## Crystals that contain oxygen: mean nearest-neighbour distance and density

The table below gives the mean nearest-neighbour distance and density of 8 crystals that contain oxygen, calculated with MACE-MPA-0 in MACE 0.3.16. The mean atomic mass follows from the formula of each crystal and was not calculated.

```
crystal    structure  mean atomic mass (u)  mean nearest-neighbour distance (Å)  density (g/cm³)
LaCuPO        P4/nmm                    62                                 2.35             6.22
KSrZrNbO6   P4_2/mmc                    41                                 2.21             4.79
LaNdCuO4        I4mm                    59                                 2.20             6.82
SrNbO3          Cmcm                    46                                 2.18             5.73
NaO         P4_2/mmc                    19                                 2.18             1.88
CdCu2SiO4       Ama2                    41                                 1.83             5.46
ZrTiSi2O8         P3                    27                                 1.72             2.24
BaSnB2O6         R-3                    37                                 1.59             4.64
```

The mean nearest-neighbour distance runs from 1.59 Å for BaSnB2O6 up to 2.35 Å for LaCuPO. In most cases, going to a crystal with a higher mean atomic mass also brings a larger mean nearest-neighbour distance. A counterexample is BaSnB2O6, which has a higher mean atomic mass than NaO (37 u against 19 u) and still a mean nearest-neighbour distance that is smaller (1.59 Å against 2.18 Å). Keep in mind that such calculations say nothing about whether every one of these crystals can actually be made, and some are known only on paper.